Calculated effective electron masses for 13 crystals that contain nitrogen (r2SCAN+rVV10, VASP 6.6.1). Unlike the other columns, the mean atomic mass follows from the formula alone.

```
crystal   structure  electron mass (mₑ)  mean atomic mass (u)
MgCN2          R-3m               0.944                    16
AlB5P3N3       Amm2               0.264                    18
GaB2N3         Amm2               0.557                    22
GaBN2          Aem2               0.514                    27
GaBN2          Pmma               0.478                    27
GaBN2          Pmm2               0.462                    27
InB2N3         Fmm2               0.417                    30
Al2GaP2N       P3m1               0.216                    33
YScAlN3        P3m1               0.306                    34
Sc2InN3      I4/mmm               0.332                    41
Ga6AsN5         R32               0.116                    47
InBAsN         Amm2               0.252                    54
In5BN6           R3               0.065                    56
```

In crystals whose mean atomic mass is higher, the effective electron mass is mostly smaller. Compare GaBN2 (Aem2) with AlB5P3N3: GaBN2 (Aem2) has the higher mean atomic mass (27 u against 18 u) but the larger effective electron mass (0.514 mₑ against 0.264 mₑ). MgCN2 has the largest effective electron mass, at 0.944 mₑ. In5BN6 has the smallest, at 0.065 mₑ.